**Computed distance to the site's neighbours and density of states near the Fermi level for point defects in crystals that contain silicon**

Calculated with LDA in CP2K, the distance to the site's neighbours and density of states near the Fermi level of 16 point defects in crystals that contain silicon are collected in the table below.

| crystal | crystal structure | defect | mean distance to neighbours (Å) | DOS within 0.4 eV of the Fermi level (states/eV per atom) |
|---|---|---|---|---|
| FeCoSi | P-3m1 | 25% Ga, −1.2% biaxial strain in the (0001) plane | 2.56 | 0.68 |
| Ti3NiSi4 | Pm | 12.5% Ge | 2.59 | 0.50 |
| NiSi | P2_13 | 6.25% Sn | 2.53 | 0.36 |
| SiPb3C2 | – | B-doped, sheet, cell of 24 atoms | 2.29 | 0.29 |
| NiSi2 | I4/mmm | Mn-doped, −0.75% biaxial strain in the (001) plane, cell of 24 atoms | 2.27 | 0.24 |
| CoNi3Si8 | Cmmm | Ge-doped, cell of 24 atoms | 2.53 | 0.21 |
| Si4GeC3 | P-43m | 12.5% Ga | 2.11 | 0.20 |
| SiSn | P3m1 | 16.7% Mg | 2.82 | 0.20 |
| NaAlSi | P4/nmm | 12.5% Mg | 3.24 | 0.19 |
| Si4Ge3C | R3m | 25% In | 2.60 | 0.18 |
| Si2GeC | R3m | Al-doped, cell of 28 atoms | 2.32 | 0.17 |
| Si5C | P-6m2 | 10% B | 1.65 | 0.16 |
| Si3Ge2C | P3m1 | 12.5% P | 2.27 | 0.16 |
| Si7C | Amm2 | Mg-doped, cell of 32 atoms | 2.53 | 0.15 |
| Si3Ge3Sn2 | R3m | 8.33% Ga | 2.48 | 0.10 |
| SiGe3Sn2 | P3m1 | 5.56% In | 2.55 | 0.10 |

In this table, the density of states near the Fermi level and the distance to the site's neighbours show no clear relation. Of all entries, NaAlSi with 12.5% Mg shows the largest distance to the site's neighbours and Si5C with 10% B the smallest, with 3.24 Å and 1.65 Å respectively. On average, the distance to the site's neighbours is 2.25 Å for the 7 crystals that contain carbon and 2.62 Å for the rest.